# Energy above the bulk and band gap of single layers

The table lists the energy above the bulk and band gap of 8 single layers, calculated with PBEsol+D3(BJ) in VASP.

```json
[
  {"crystal": "CdCl2", "energy above the bulk (J/m²)": 0.3, "band gap (eV)": 4.0},
  {"crystal": "MgAl2H8", "energy above the bulk (J/m²)": 0.5, "band gap (eV)": 4.6},
  {"crystal": "SnS2", "energy above the bulk (J/m²)": 0.5, "band gap (eV)": 1.5},
  {"crystal": "LiHO", "energy above the bulk (J/m²)": 0.5, "band gap (eV)": 4.0},
  {"crystal": "GeSeS", "energy above the bulk (J/m²)": 0.6, "band gap (eV)": 0.0},
  {"crystal": "InSbTe2S", "energy above the bulk (J/m²)": 0.7, "band gap (eV)": 0.3},
  {"crystal": "BiSbTe2Se", "energy above the bulk (J/m²)": 0.8, "band gap (eV)": 0.8},
  {"crystal": "As2TeC2", "energy above the bulk (J/m²)": 1.1, "band gap (eV)": 0.0}
]
```

Crystals with a higher energy above the bulk mostly have a smaller band gap. Compare BiSbTe2Se with GeSeS: the energy above the bulk is 0.8 J/m² and 0.6 J/m², so BiSbTe2Se has the higher energy above the bulk. The band gap of BiSbTe2Se (0.8 eV) is nevertheless larger than that of GeSeS (0.0 eV).

For the 3 crystals that contain tellurium, the energy above the bulk averages 0.9 J/m², compared with 0.5 J/m² for all others. The energy above the bulk ranges from 0.3 J/m² for CdCl2 to 1.1 J/m² for As2TeC2.